**Calculated maximum gap near the Fermi level and change in volume per atom of point defects in crystals that contain zinc**

For 10 point defects in crystals that contain zinc, the maximum gap near the Fermi level and change in volume per atom were calculated with r2SCAN+D3(BJ)-ATM using the unnamed plane-wave code, and the results are gathered in the following table.

```
crystal,crystal structure,defect,max. gap near the Fermi level (eV),change in volume (%)
Cu2ZnSnSe4,I-4,"Li-doped, cell of 40 atoms",0.262,-1.38
Mg2Zn2Hg3Te7,Cm,"In-doped, cell of 28 atoms",0.734,2.74
ZnCu2SiSe4,I-4,"Au-doped, cell of 32 atoms",0.992,0.79
NaZnP,P4/nmm,"Li-doped, +3% biaxial strain in the (001) plane, cell of 24 atoms",1.032,-0.11
ZnCu2SiS4,Pmn2_1,"Sb-doped, cell of 32 atoms",1.118,3.29
ZnCdTe2,R3m,25% Al,1.221,-0.33
Zn2Si2As3P,C2,"Ga-doped, cell of 48 atoms",1.400,0.36
ScZnInO4,R3m,"Sn-doped, cell of 28 atoms",2.014,0.86
Mg5ZnO6,Amm2,"Na-doped, cell of 48 atoms",3.141,0.74
ZnWO4,P2/c,"Hf-doped, cell of 24 atoms",3.399,0.89
```

Of all the crystals listed, Hf-doped ZnWO4 shows the largest maximum gap near the Fermi level (3.399 eV), while the smallest maximum gap near the Fermi level belongs to Li-doped Cu2ZnSnSe4 (0.262 eV). In this table, the change in volume per atom and the maximum gap near the Fermi level do not appear to be related in any clear way. Taken as a group, the 3 crystals that contain oxygen show a mean maximum gap near the Fermi level of 2.851 eV, compared with 0.966 eV for the others.